C-axis thermal expansion coefficient at 300 K, Poisson's ratio, elastic constant C12 and minimum optical phonon frequency in a set of crystals that contain indium

The c-axis thermal expansion coefficient at 300 K, Poisson's ratio, elastic constant C12 and minimum optical phonon frequency shown for the following 7 crystals that contain indium were obtained by calculation, with PBEsol as the method and VASP 6.6.1 as the code.

```
crystal            c-axis thermal expansion coefficient at 300 K (×10⁻⁶/K)  Poisson's ratio  C12 (GPa)  min. optical phonon at Γ (cm⁻¹)
CsInSe2 (I4/mcm)                                                     12.60            0.269         10                             47.0
In4SbAs3 (P3m1)                                                       4.73            0.305         39                             27.4
In3AsP2 (P3m1)                                                        4.66            0.292         43                             43.1
YScInN3 (P3m1)                                                        9.86            0.260        113                            105.0
InAuPd2 (P-3m1)                                                      -0.80            0.397        124                             67.3
ScAlInN3 (P3m1)                                                       9.08            0.251        134                            131.9
ScInO3 (P6_3/mmc)                                                     8.07            0.336        172                             69.3
```

As a rule, the c-axis thermal expansion coefficient at 300 K is smaller where the Poisson's ratio is higher, though the trend is not strict. For CsInSe2 and ScAlInN3, the relation is reversed. The Poisson's ratio of CsInSe2 is higher (0.269 against 0.251), but its c-axis thermal expansion coefficient at 300 K is larger (12.60 ×10⁻⁶/K against 9.08 ×10⁻⁶/K). Of all entries, ScAlInN3 shows the lowest Poisson's ratio, 0.251, while InAuPd2 shows the highest, 0.397.